**Lattice parameter a and density of crystals of space group Pm-3m that contain carbon**

Values of lattice parameter a and density for 13 crystals of space group Pm-3m that contain carbon are given below. They were computed with GPAW using PBE. Mean atomic masses are obtained from the formulas and are independent of the calculations.

| crystal | a (Å) | density (g/cm³) | mean atomic mass (u) |
|---|---|---|---|
| Si3GeC4 | 4.1547 | 4.74 | 25.62 |
| ZrTi3C4 | 4.4429 | 5.36 | 35.36 |
| SiGe3C4 | 4.3056 | 6.12 | 36.75 |
| Mn3AlC | 3.8089 | 6.12 | 40.76 |
| AlNi3C | 3.7734 | 6.65 | 43.01 |
| Zr3TiC4 | 4.6260 | 6.20 | 46.20 |
| Mn3GaC | 3.8175 | 7.36 | 49.31 |
| Nb4CN3 | 4.4279 | 8.14 | 53.21 |
| Mn3InC | 3.9442 | 7.89 | 58.33 |
| CdNi3C | 3.8606 | 8.67 | 60.10 |
| Co3SnC | 3.8491 | 8.95 | 61.50 |
| Zr3TaC4 | 4.6367 | 8.37 | 62.83 |
| Ta3NbC4 | 4.4776 | 12.65 | 85.47 |

Lattice parameter a ranges from 3.7734 Å for AlNi3C to 4.6367 Å for Zr3TaC4. In this table, mean atomic mass does not follow lattice parameter a in any clear way. For the 3 entries that contain zirconium, the mean lattice parameter a is 4.5685 Å. It is 4.0419 Å for all other entries. The series Mn3AlC 3.8089 Å, Mn3GaC 3.8175 Å, Mn3InC 3.9442 Å differs in a single element, taken from successive rows of one group. Lattice parameter a increases throughout. PBE generally overestimates volumes slightly, which makes densities slightly too low.